Mean nearest-neighbour distance, formation energy and density for a set of crystals that contain indium

In this example we computed the mean nearest-neighbour distance, formation energy and density of 9 crystals that contain indium. Every calculation used PET-OMat-S and was run in UPET 0.3.1.

| crystal | structure | mean nearest-neighbour distance (Å) | formation energy (eV/atom) | density (g/cm³) |
|---|---|---|---|---|
| Sc4InB2N7 | Cm | 1.87 | -1.01 | 4.17 |
| Al3In9S14 | Pm | 2.52 | -0.59 | 4.39 |
| Sc3InN4 | Pm-3m | 2.29 | -1.36 | 5.31 |
| In3SbAs2 | I-4m2 | 2.73 | -0.18 | 5.35 |
| Ga2In2Te3Se | Fmm2 | 2.77 | -0.35 | 5.68 |
| InBAsN | P3m1 | 1.85 | -0.07 | 5.83 |
| AlIn5As6 | Immm | 2.88 | 0.09 | 5.94 |
| MnInCu4 | P6_3mc | 2.58 | 0.05 | 8.34 |
| InAu | CsCl type | 3.04 | -0.12 | 12.01 |

Next we compared the density with the formation energy. Crystals with a higher density mostly had a higher formation energy as well, though not in every case. Not all crystals followed this. Compared with AlIn5As6, InAu had a higher density, 12.01 g/cm³ against 5.94 g/cm³, and still a lower formation energy, -0.12 eV/atom against 0.09 eV/atom. Sc3InN4 and In3SbAs2 had nearly the same density (5.31 g/cm³ and 5.35 g/cm³), but their formation energy differed clearly: -1.36 eV/atom against -0.18 eV/atom.